### Calculated maximum shift of a host atom and defect formation energy of point defects in crystals that contain titanium

Below are the calculated maximum shift of a host atom and defect formation energy of 10 point defects in crystals that contain titanium. All values were obtained with SevenNet-l3i5+D3(BJ) in SevenNet 0.13.0.

| crystal | crystal structure | defect | max. shift of a host atom (Å) | defect formation energy (eV) |
|---|---|---|---|---|
| Ba2HfTiO6 | Pmm2 | Hf-on-Ti antisite, cell of 40 atoms | 0.13 | -1.4 |
| Ba4Ti2PtO10 | Cmce | Li interstitial, cell of 35 atoms | 0.50 | -0.9 |
| MgTiO3 | R-3 | Ti-on-Mg antisite, cell of 40 atoms | 0.07 | 0.7 |
| TiO2 | P4_2/mnm | O interstitial, cell of 25 atoms | 0.85 | 1.7 |
| TiPtGe | I-4m2 | Ge vacancy, +0.8% biaxial strain in the (001) plane, cell of 23 atoms | 0.07 | 2.8 |
| SrTiO3 | cubic perovskite | H interstitial, cell of 41 atoms | 0.19 | 3.1 |
| TiSnSe4 | P3m1 | Se-on-Ti antisite, cell of 24 atoms | 0.10 | 3.7 |
| ZrTi3O8 | P1 | O vacancy (site 6 of 8), cell of 23 atoms | 0.40 | 5.1 |
| ZrHfTi2O8 | Cm | O vacancy (site 2 of 8), cell of 35 atoms | 0.29 | 5.5 |
| Li8TiO6 | P6_3cm | O vacancy (next to 4 Li and 1 Ti), cell of 29 atoms | 0.19 | 7.0 |

The O vacancy in Li8TiO6 shows the highest defect formation energy, 7.0 eV, while the Hf-on-Ti antisite in Ba2HfTiO6 shows the lowest defect formation energy, -1.4 eV. Sorting by the maximum shift of a host atom does not bring the defect formation energy into any recognizable order.

Only neutral defects are treated, and atoms removed or added are taken from or given to the pure elements.